Below are the maximum atomic spin moment, gap between filled and empty levels and change in volume per atom of 9 manganese-doped crystals. Each value was computed with rVV10 in the unnamed plane-wave code.

| crystal | crystal structure | defect | max. spin moment of an atom (μB) | gap between filled and empty levels (eV) | change in volume (%) |
|---|---|---|---|---|---|
| GeSe | Pnma | Mn-doped, cell of 32 atoms | 4.219 | 0.70 | −0.8 |
| HfS2 | CdI2 type | Mn-doped, cell of 27 atoms | 2.879 | 0.64 | −1.8 |
| SnS2 | CdI2 type | Mn-doped, cell of 27 atoms | 2.881 | 0.42 | −2.0 |
| HfSe2 | CdI2 type | Mn-doped, cell of 27 atoms | 3.030 | 0.21 | −1.5 |
| HgSe | P3_221 | Mn-doped, cell of 24 atoms | 4.229 | 0.20 | −1.8 |
| Sb2Te2Se | R-3m | Mn-doped, cell of 35 atoms | 3.827 | 0.00 | −1.6 |
| Bi2Te3 | R-3m | Mn-doped, cell of 35 atoms | 3.916 | 0.00 | −2.1 |
| ScInTe3 | Cmc2_1 | Mn-doped, cell of 30 atoms | 3.974 | 0.00 | −1.4 |
| WS2 | P6_3/mmc | Mn-doped, cell of 24 atoms | 1.139 | 0.00 | −0.8 |

The table shows no clear relation between gap between filled and empty levels and change in volume per atom. Averaged over the 3 crystals that contain tellurium, the gap between filled and empty levels is 0.00 eV, compared with 0.36 eV for the rest.